Calculated mean nearest-neighbour distance, maximum zone-centre phonon frequency without LO shift and minimum optical phonon frequency of crystals of space group P-6m2 that contain selenium

Here we report calculated mean nearest-neighbour distance, maximum zone-centre phonon frequency without LO shift and minimum optical phonon frequency for 10 crystals of space group P-6m2 that contain selenium. All values come from LDA calculations run in CP2K 2026.2.

| crystal | mean nearest-neighbour distance (Å) | max. phonon at Γ, no LO shift (cm⁻¹) | min. optical phonon at Γ (cm⁻¹) |
|---|---|---|---|
| AlGaIn2Se6 | 2.5486 | 359.2 | -124.8 |
| CdSiSe2 | 2.5010 | 337.3 | 34.5 |
| In2TeSe | 2.7175 | 217.9 | 10.3 |
| CrMoSe4 | 2.4523 | 404.2 | 27.4 |
| MoTeSe | 2.5986 | 340.1 | 26.9 |
| MoSeS | 2.4491 | 463.8 | 32.2 |
| YHSe | 2.4080 | 1137.0 | 200.7 |
| AlSe | 2.4334 | 462.6 | 20.2 |
| GaInSe2 | 2.5237 | 298.2 | 12.8 |
| Y2GaInSe6 | 2.6266 | 256.7 | -131.0 |

In2TeSe has the largest mean nearest-neighbour distance in the table, at 2.7175 Å, and YHSe has the smallest mean nearest-neighbour distance, at 2.4080 Å. Broadly, where the maximum zone-centre phonon frequency without LO shift is higher, the mean nearest-neighbour distance is smaller. One exception is given by AlGaIn2Se6 and CdSiSe2: the maximum zone-centre phonon frequency without LO shift is higher for AlGaIn2Se6 (359.2 cm⁻¹) than for CdSiSe2 (337.3 cm⁻¹), while the mean nearest-neighbour distance is larger for AlGaIn2Se6 (2.5486 Å) than for CdSiSe2 (2.5010 Å). A second exception is MoTeSe, which has a higher maximum zone-centre phonon frequency without LO shift than GaInSe2 (340.1 cm⁻¹ against 298.2 cm⁻¹), yet its mean nearest-neighbour distance is larger than that of GaInSe2 (2.5986 Å against 2.5237 Å). In the table of phonon frequencies, a negative value stands for an imaginary mode. Where such a value appears, the structure is not stable as given.